This log entry collects the work function and density of states near the Fermi level of 7 films with (001) faces, calculated at the LDA level in SIESTA. No relaxation was part of these runs. The structures had already been relaxed with PBE.

<table>
<tr><th>crystal</th><th>crystal structure</th><th>film</th><th>work function (eV)</th><th>DOS within 0.2 eV of the Fermi level (states/eV per atom)</th></tr>
<tr><td>ZrTe(001)</td><td>Pnma</td><td>3.5 Å</td><td>4.042</td><td>1.727</td></tr>
<tr><td>Nb3Mo4(001)</td><td>C2/m</td><td>7.1 Å</td><td>3.369</td><td>1.048</td></tr>
<tr><td>TiSe(001)</td><td>Pnma</td><td>15.7 Å</td><td>4.111</td><td>0.937</td></tr>
<tr><td>W2MoSi6(001)</td><td>Immm</td><td>4.8 Å</td><td>4.989</td><td>0.903</td></tr>
<tr><td>TiGe2(001)</td><td>Fddd</td><td>13.2 Å</td><td>4.203</td><td>0.731</td></tr>
<tr><td>Ni3Bi4(001)</td><td>C2/m</td><td>5.5 Å</td><td>4.125</td><td>0.587</td></tr>
<tr><td>Zr2HfN3(001)</td><td>I4/mmm</td><td>6.9 Å</td><td>2.201</td><td>0.307</td></tr>
</table>

Knowing the density of states near the Fermi level of a crystal here says little about its work function. The highest density of states near the Fermi level in the table belongs to ZrTe(001) (1.727 states/eV per atom), the lowest density of states near the Fermi level to Zr2HfN3(001) (0.307 states/eV per atom).